**Results for crystals that contain tin: formation energy and band gap**

This table holds calculated formation energy and band gap for 10 crystals that contain tin. The calculations were done in the unnamed code at the r2SCAN+rVV10 level. The mean atomic mass in the table is not a result of the calculations. It follows directly from the formula.

| crystal | formation energy (eV/atom) | band gap (eV) | mean atomic mass (u) |
|---|---|---|---|
| SnPb3Te4 (Pm-3m) | -0.435 | 0.21 | 156.34 |
| SnPbSeS (Pmc2_1) | -0.614 | 0.75 | 109.24 |
| Sn4Te2SeS (P4/mmm) | -0.308 | 0.00 | 105.13 |
| Ni5AuSn6 (R-3) | -0.224 | 0.00 | 100.22 |
| Ni2CuSn (Pmmm) | -0.080 | 0.00 | 74.91 |
| HfTl4SnF12 (P-3m1) | -2.837 | 4.83 | 74.59 |
| Sn4SeS7 (P3m1) | -0.576 | 1.61 | 64.85 |
| ZnSnS2 (Pm) | -0.600 | 0.00 | 62.05 |
| MgGeSn4O6 (Pmm2) | -1.542 | 0.29 | 55.65 |
| Si2SnC3 (P3m1) | 0.554 | 0.00 | 35.15 |

If one sorts the crystals by formation energy, the band gap mostly moves the other way: a higher formation energy tends to come with a smaller band gap. The tendency does not hold for SnPb3Te4 and ZnSnS2. With -0.435 eV/atom against -0.600 eV/atom, SnPb3Te4 has the higher formation energy, but with 0.21 eV against 0.00 eV, its band gap is larger. No crystal in the table exceeds the formation energy of Si2SnC3, which is 0.554 eV/atom, and none falls below that of HfTl4SnF12, which is -2.837 eV/atom.